**Calculated formation energy and lattice parameter a for crystals of space group I-4**

This record gives calculated formation energy and lattice parameter a for 14 crystals of space group I-4. The calculations were run in VASP with mBEEF. The mean atomic mass was not a result of the calculations. It followed from the chemical formula.

```
crystal     mean atomic mass (u)  formation energy (eV/atom)  a (Å)
GaAg2BSe4                     77                      -0.288   5.89
HfZnCu2Se4                    86                      -0.668   5.68
BeAg2GeS4                     53                      -0.510   5.67
TiSiO4                        23                      -3.198   5.55
SiPbO4                        50                      -1.871   5.32
GaAuSnS4                      73                      -0.402   5.68
Cd2SiSnP4                     62                      -0.191   5.81
MnAlCdAgO4                    46                      -1.840   5.02
Al2CuAgTe4                    92                      -0.463   6.15
GaAg2BS4                      53                      -0.445   5.61
SnSiO4                        35                      -2.281   5.25
SiGeO4                        27                      -2.487   4.97
Be2GeSnAs4                    64                      -0.255   5.51
Cu2ZnSnSe4                    78                      -0.397   5.72
```

Al2CuAgTe4 came out with the largest lattice parameter a, 6.15 Å. At the other end, SiGeO4 gave 4.97 Å. A larger lattice parameter a mostly went together with a higher mean atomic mass.

Against the tendency, TiSiO4 shows a larger lattice parameter a than MnAlCdAgO4 (5.55 Å vs. 5.02 Å), while its mean atomic mass is lower (23 u vs. 46 u). The tendency also failed for BeAg2GeS4 compared with Be2GeSnAs4. The lattice parameter a was larger for BeAg2GeS4, at 5.67 Å against 5.51 Å for Be2GeSnAs4, and yet the mean atomic mass of BeAg2GeS4, at 53 u, was lower than the 64 u of Be2GeSnAs4. The mean lattice parameter a was 5.22 Å among the 5 crystals that contain oxygen and 5.75 Å among the rest.

These calculations did not establish whether every crystal listed could be made. Some of them existed only on paper.